We calculated the net spin moment per atom and formation energy of 9 crystals that contain sulfur with PBE, using VASP 6.6.1. The values are collected below. Only the mean atomic mass is not a calculated value. It is derived from the formula.

```
crystal    structure  mean atomic mass (u)  net moment per atom (μB)  formation energy (eV/atom)
VCrS4         P222_1                  38.5                       0.5                       -0.50
TiS      zinc blende                  40.0                       0.4                       -0.95
FeCo3S8          R-3                  40.8                       0.2                       -0.39
GaFe4S8        F-43m                  42.3                       0.5                       -0.41
ZnNiSeS           Cm                  58.8                       0.0                       -0.39
VWS4            Cmmm                  60.5                       0.1                       -0.56
Mn2TeS          C2/m                  67.4                       0.0                       -0.28
RuPbS4          Cmmm                  72.8                       0.0                        0.06
ErS      zinc blende                  99.7                       1.2                       -1.77
```

There is a general tendency for the formation energy to be lower in crystals where the net spin moment per atom is larger. Compare GaFe4S8 and VWS4: the net spin moment per atom of GaFe4S8 is larger (0.5 μB against 0.1 μB), while its formation energy of -0.41 eV/atom is higher than the -0.56 eV/atom of VWS4.